## Data on films with (010) faces that contain silicon: mean nearest-neighbour distance and surface energy

This table collects calculated mean nearest-neighbour distance and surface energy for 9 films with (010) faces that contain silicon, obtained with PET-OMat-S as implemented in UPET 0.3.1.

```
crystal        crystal structure    film  mean nearest-neighbour distance (Å)  surface energy (J/m²)
Ti2SiGe(010)               P-6m2   5.2 Å                                 2.52                   1.48
VCoSi(010)                  Pnma   3.6 Å                                 2.23                   2.46
CoAgSi2(010)              Pmn2_1  13.0 Å                                 2.36                   0.83
Ta2Si3Ge(010)               Amm2   9.3 Å                                 2.64                   1.78
TiPtSi(010)                 Pnma   7.6 Å                                 2.46                   2.11
TiNbSiGe(010)                 Cm   9.1 Å                                 2.59                   1.57
SiGeSnN4(010)             P2_1/m   6.3 Å                                 1.77                   1.69
TiVSi4(010)               P2_1/m   5.3 Å                                 2.46                   1.66
ZrHfSi2(010)              Pmc2_1  15.7 Å                                 2.58                   2.14
```

No clear connection between mean nearest-neighbour distance and surface energy appears in these data.